# Results for films that contain manganese: electron affinity and net spin moment per atom

The following table holds results for 7 films that contain manganese, namely their electron affinity and net spin moment per atom. These were computed with PBE in Quantum ESPRESSO 7.5.

```
crystal         crystal structure    film  electron affinity (eV)  net moment per atom (μB)
VMnO4(001)                 P2_1/c   7.3 Å                   5.831                      0.67
NbMnO4(100)                 I-4m2   3.9 Å                   5.523                      0.67
V2Mn2O7(110)                 C2/m   5.1 Å                   4.873                      0.91
LiMnAsO4(100)                 I-4  12.4 Å                   4.555                      0.71
MnCdSe2(11-20)                R3m   8.6 Å                   4.350                      1.25
BaMnO3(11-20)            P6_3/mmc   5.8 Å                   3.709                      0.60
Na2MnCl4(010)                Pbam  18.1 Å                   3.381                      0.71
```

The largest net spin moment per atom in the table belongs to MnCdSe2(11-20) (1.25 μB), and the smallest to BaMnO3(11-20) (0.60 μB). For these crystals, the electron affinity does not follow the net spin moment per atom in any clear way.